For 12 films that contain zinc, the mean nearest-neighbour distance and band gap were calculated with PBE in VASP and are given in the table.

| crystal | crystal structure | film | mean nearest-neighbour distance (Å) | band gap (eV) |
|---|---|---|---|---|
| ZnSnO3(100) | C2/m | 6.3 Å | 1.9807 | 0.61 |
| ZnTe(10-10) | wurtzite | 7.5 Å | 2.6018 | 1.73 |
| Zn3Cd2S5(11-20) | R3m | 7.9 Å | 2.3618 | 2.06 |
| CaZnF4(001) | I4_1/a | 5.6 Å | 1.9981 | 5.04 |
| ZnSb(100) | Pbca | 9.4 Å | 2.6509 | 0.81 |
| ZrNbZn2(010) | Amm2 | 6.3 Å | 2.6273 | 0.00 |
| ZnCdHg2S4(010) | Cm | 8.2 Å | 2.4182 | 1.23 |
| NaYZnN2(100) | I4mm | 3.5 Å | 1.9589 | 0.00 |
| MgZn3Te2S2(11-20) | P3m1 | 8.3 Å | 2.4404 | 1.97 |
| ZnO(110) | zinc blende | 9.8 Å | 1.9519 | 1.15 |
| Mg3Zn2Cu3O8(100) | – | 8 Å, Cu at the surface | 2.0784 | 0.00 |
| Zn2SnO4(010) | Pbam | 9.7 Å | 1.9602 | 1.33 |

No systematic connection between the mean nearest-neighbour distance and the band gap can be made out from the values listed. Despite almost equal values of mean nearest-neighbour distance, 1.9807 Å for ZnSnO3(100) and 1.9981 Å for CaZnF4(001), the band gap is 0.61 eV for the one and 5.04 eV for the other.